Using SIESTA with PBEsol, the mean nearest-neighbour distance, density, lattice parameter c and Fermi velocity were calculated for 6 crystals of space group P4mm that contain platinum, and the results are collected in the table below.

| crystal | mean nearest-neighbour distance (Å) | density (g/cm³) | c (Å) | mean Fermi velocity (×10⁵ m/s) |
|---|---|---|---|---|
| NiPtSi2 | 2.361 | 9.9 | 4.881 | 5.791 |
| NiPtRu2 | 2.594 | 14.5 | 7.367 | 3.814 |
| MnFeNiPt | 2.528 | 12.0 | 6.995 | 3.604 |
| MnFeCoPt | 2.493 | 12.0 | 6.299 | 3.154 |
| TiAlCoPt | 2.570 | 10.0 | 5.715 | 2.705 |
| MnCoPtRu | 2.542 | 13.3 | 7.182 | 2.684 |

Of the crystals in the table, NiPtRu2 has the largest mean nearest-neighbour distance, at 2.594 Å, and NiPtSi2 has the smallest mean nearest-neighbour distance, at 2.361 Å. As a rough trend, the lattice parameter c is larger for crystals whose mean nearest-neighbour distance is larger. An exception is TiAlCoPt: its mean nearest-neighbour distance is larger than that of MnFeNiPt (2.570 Å against 2.528 Å), yet its lattice parameter c is smaller (5.715 Å against 6.995 Å).